# Calculated density of states near the Fermi level and work function for films with (100) faces

Calculated with LDA in Quantum ESPRESSO: density of states near the Fermi level and work function for 14 films with (100) faces. Relaxation of the structures was done earlier, with r2SCAN.

<table>
<tr><th>crystal</th><th>crystal structure</th><th>film</th><th>DOS within 0.2 eV of the Fermi level (states/eV per atom)</th><th>work function (eV)</th></tr>
<tr><td>La2InNi2(100)</td><td>P4/mbm</td><td>11.3 Å</td><td>0.8</td><td>2.9</td></tr>
<tr><td>HfSi(100)</td><td>Pnma</td><td>10.3 Å</td><td>0.6</td><td>3.1</td></tr>
<tr><td>YCuAs2(100)</td><td>P4/nmm</td><td>7.7 Å</td><td>0.3</td><td>4.3</td></tr>
<tr><td>WMoN(100)</td><td>I-4m2</td><td>8.5 Å</td><td>0.5</td><td>4.4</td></tr>
<tr><td>V3B2(100)</td><td>P4/mbm</td><td>11.4 Å</td><td>0.6</td><td>4.4</td></tr>
<tr><td>LaRhGe3(100)</td><td>I4mm</td><td>4.4 Å</td><td>0.7</td><td>4.4</td></tr>
<tr><td>ZrAl3(100)</td><td>I4/mmm</td><td>10.0 Å</td><td>0.4</td><td>4.4</td></tr>
<tr><td>GaSb(100)</td><td>I-4m2</td><td>13.6 Å</td><td>0.5</td><td>4.6</td></tr>
<tr><td>Al4RuMo(100)</td><td>Cmmm</td><td>6.8 Å</td><td>0.8</td><td>4.6</td></tr>
<tr><td>TiPtSi2(100)</td><td>Pmn2_1</td><td>8.0 Å</td><td>0.5</td><td>4.6</td></tr>
<tr><td>HfCoNiSi2(100)</td><td>P4/nmm</td><td>7.4 Å</td><td>0.8</td><td>4.8</td></tr>
<tr><td>NiSi2P3(100)</td><td>Imm2</td><td>5.2 Å</td><td>0.5</td><td>5.4</td></tr>
<tr><td>Cu2Pt(100)</td><td>P2_1/m</td><td>8.9 Å</td><td>0.5</td><td>5.6</td></tr>
<tr><td>RuWO4(100)</td><td>Cmmm</td><td>10.2 Å</td><td>0.7</td><td>5.9</td></tr>
</table>

The largest work function belongs to RuWO4(100) (5.9 eV), the smallest work function to La2InNi2(100) (2.9 eV). In this set, density of states near the Fermi level does not follow work function in any clear way.